## Indium vacancies: defect formation energy, outward shift of the neighbours and maximum shift of a host atom

The table below gives the defect formation energy, outward shift of the neighbours and maximum shift of a host atom of 8 indium vacancies, as calculated with PBE in Quantum ESPRESSO.

| crystal | crystal structure | defect | defect formation energy (eV) | mean outward shift of neighbours (Å) | max. shift of a host atom (Å) |
|---|---|---|---|---|---|
| InAlN2 | Pmn2_1 | In vacancy, cell of 31 atoms | 5.657 | 0.136 | 0.213 |
| ScInN2 | R-3m | In vacancy, +2% biaxial strain in the (0001) plane, cell of 27 atoms | 4.296 | 0.148 | 0.150 |
| In2CO | P3m1 | In vacancy (next to 3 C and 1 O), cell of 35 atoms | 4.278 | 0.167 | 0.219 |
| AlInP2 | R3m | In vacancy, cell of 27 atoms | 3.908 | -0.243 | 0.387 |
| GaInP2 | P-4m2 | In vacancy, cell of 31 atoms | 3.906 | -0.223 | 0.287 |
| Ta6InSn | Pm-3 | In vacancy, cell of 31 atoms | 3.307 | -0.112 | 0.128 |
| AlGaIn2As4 | P-42m | In vacancy, cell of 31 atoms | 3.185 | -0.279 | 0.338 |
| In5Bi | R-3m | In vacancy (8-fold site), cell of 23 atoms | 0.430 | -0.304 | 0.475 |

At the upper end of the range in maximum shift of a host atom stands the In vacancy in In5Bi, with 0.475 Å. At the lower end stands the In vacancy in Ta6InSn, with 0.128 Å. The maximum shift of a host atom generally decreases as the outward shift of the neighbours increases. Where the outward shift of the neighbours is larger, the maximum shift of a host atom is for the most part smaller. Compare the In vacancy in In2CO and the In vacancy in Ta6InSn: the outward shift of the neighbours is larger for the In vacancy in In2CO (0.167 Å against -0.112 Å), whereas the maximum shift of a host atom of the In vacancy in In2CO is larger (0.219 Å against 0.128 Å). This does not follow the tendency.

Only neutral defects are treated, and the pure elements serve as the reservoirs with which atoms are exchanged.